## Films that contain oxygen: mean nearest-neighbour distance, ionisation energy, electron affinity and band gap

For 13 films that contain oxygen, the mean nearest-neighbour distance, ionisation energy, electron affinity and band gap were calculated with LDA, using SIESTA 5.4.2, and are given below.

```
crystal         crystal structure                    film  mean nearest-neighbour distance (Å)  ionisation energy (eV)  electron affinity (eV)  band gap (eV)
GeSnO4(100)                  Cmmm                   9.8 Å                                1.914                   7.903                   7.484          0.419
SnSiO4(010)                  Cmmm                   9.7 Å                                1.841                   7.256                   6.076          1.180
Mg3Zn2O5(110)                   –  7 Å, Zn at the surface                                2.038                   5.748                   4.719          1.030
Hf3Si2O10(001)                  –  8 Å, Si at the surface                                1.819                   7.368                   4.156          3.212
CaSO4(001)                   Cmcm                  10.5 Å                                1.621                   7.184                   1.385          5.799
ZnSiO3(100)                  C2/m                  11.8 Å                                1.801                   6.797                   5.054          1.743
SrW2O6(010)                  C2/m                  17.6 Å                                1.937                   5.999                   4.765          1.234
Rh2O3(0001)                  R-3c                   7.0 Å                                1.950                   5.027                   4.790          0.238
MgO(110)                rock salt                  13.5 Å                                2.049                   4.600                   2.389          2.211
HfO2(100)                P4_2/nmc                   8.8 Å                                2.034                   5.311                   1.968          3.343
Bi2SeO2(101)               I4/mmm                  11.2 Å                                2.380                   4.684                   3.472          1.212
HfSO(001)                   P2_13                   5.6 Å                                2.082                   5.891                   3.393          2.499
HfSiO4(110)              I4_1/amd                   7.0 Å                                1.713                   8.038                   3.751          4.286
```

In most cases, a larger mean nearest-neighbour distance went with a lower ionisation energy. GeSnO4(100) and CaSO4(001) went against this. With a mean nearest-neighbour distance of 1.914 Å, GeSnO4(100) exceeded CaSO4(001), at 1.621 Å, yet the ionisation energy of GeSnO4(100) was 7.903 eV and thus higher than the 7.184 eV of CaSO4(001). In the comparison of HfSO(001) with Rh2O3(0001), the tendency was broken as well. The mean nearest-neighbour distance of HfSO(001) was larger than that of Rh2O3(0001) (2.082 Å against 1.950 Å), but its ionisation energy was higher (5.891 eV against 5.027 eV). GeSnO4(100) and SrW2O6(010) had nearly the same mean nearest-neighbour distance, 1.914 Å and 1.937 Å, but clearly different ionisation energies, 7.903 eV and 5.999 eV. The highest ionisation energy in the table, 8.038 eV, was found for HfSiO4(110). The lowest, 4.600 eV, was found for MgO(110). Of the crystals in the table, 4 contain silicon. Their ionisation energy averaged 7.365 eV, whereas the others averaged 5.816 eV.